**How crystals of space group P-3m1 compare in density, formation energy and mean nearest-neighbour distance**

For 9 crystals of space group P-3m1, we calculated the density, formation energy and mean nearest-neighbour distance. The calculations used PBE and were carried out in VASP. The mean atomic mass comes from the formula alone, not from the calculations.

```json
[
  {"crystal": "Al6NiAg3", "mean atomic mass (u)": 54, "density (g/cm³)": 5.3, "formation energy (eV/atom)": -0.1149, "mean nearest-neighbour distance (Å)": 2.5543},
  {"crystal": "CaCd2Sb2", "mean atomic mass (u)": 102, "density (g/cm³)": 5.7, "formation energy (eV/atom)": -0.4634, "mean nearest-neighbour distance (Å)": 2.9830},
  {"crystal": "Al2FeCo3", "mean atomic mass (u)": 48, "density (g/cm³)": 6.9, "formation energy (eV/atom)": -0.4306, "mean nearest-neighbour distance (Å)": 2.4487},
  {"crystal": "Mn3CoTe4", "mean atomic mass (u)": 92, "density (g/cm³)": 7.1, "formation energy (eV/atom)": -0.0707, "mean nearest-neighbour distance (Å)": 2.7555},
  {"crystal": "Ru2Ge3", "mean atomic mass (u)": 84, "density (g/cm³)": 8.7, "formation energy (eV/atom)": -0.0854, "mean nearest-neighbour distance (Å)": 2.5553},
  {"crystal": "ZrHf2Pb3O9", "mean atomic mass (u)": 81, "density (g/cm³)": 9.3, "formation energy (eV/atom)": -2.5252, "mean nearest-neighbour distance (Å)": 2.2380},
  {"crystal": "ZrHfTaN3", "mean atomic mass (u)": 82, "density (g/cm³)": 11.9, "formation energy (eV/atom)": -1.4648, "mean nearest-neighbour distance (Å)": 2.2378},
  {"crystal": "ZrTa2N3", "mean atomic mass (u)": 83, "density (g/cm³)": 12.2, "formation energy (eV/atom)": -1.1716, "mean nearest-neighbour distance (Å)": 2.2184},
  {"crystal": "HfTa2N3", "mean atomic mass (u)": 97, "density (g/cm³)": 14.6, "formation energy (eV/atom)": -1.1591, "mean nearest-neighbour distance (Å)": 2.2230}
]
```

The density spans a range from 5.3 g/cm³ for Al6NiAg3 to 14.6 g/cm³ for HfTa2N3. Look down the table, and a pattern appears. A higher density generally goes with a smaller mean nearest-neighbour distance. Mn3CoTe4 and Al6NiAg3 go against this tendency. Mn3CoTe4 has the higher density, 7.1 g/cm³ against 5.3 g/cm³. Yet its mean nearest-neighbour distance is larger, 2.7555 Å against 2.5543 Å. The 3 crystals that contain tantalum have a mean density of 12.9 g/cm³. The others average 7.2 g/cm³.